This table holds work function and mean nearest-neighbour distance of 9 films that contain germanium. None of it is measured. I calculated everything with PBE in GPAW.

```
crystal        crystal structure                     film  work function (eV)  mean nearest-neighbour distance (Å)
TiSiGe(100)                 Fdd2                    4.9 Å                4.65                                2.378
Co3PdGe4(100)               C2/m                   11.6 Å                4.57                                2.400
Pd3SiGe2(001)                  –  10 Å, Si at the surface                4.57                                2.487
Nb2GeSe(100)                Imm2                    5.2 Å                4.23                                2.571
WSiGe(010)                  Cmmm                    4.0 Å                4.46                                2.573
TiVGe2(100)                 Immm                    5.3 Å                4.17                                2.593
LaRhGe3(100)                I4mm                    4.5 Å                4.20                                2.634
Ag3Ge2(0001)                   –  12 Å, Ge at the surface                4.20                                2.895
Sr2Ge(110)                  Pnma                    4.4 Å                2.37                                3.120
```

Of all entries, Sr2Ge(110) has the largest mean nearest-neighbour distance (3.120 Å) and TiSiGe(100) the smallest (2.378 Å). A larger mean nearest-neighbour distance tends to go with a smaller work function, though not in every case. One exception: Ag3Ge2(0001) has a larger mean nearest-neighbour distance than TiVGe2(100), 2.895 Å against 2.593 Å, but its work function is larger, 4.20 eV against 4.17 eV.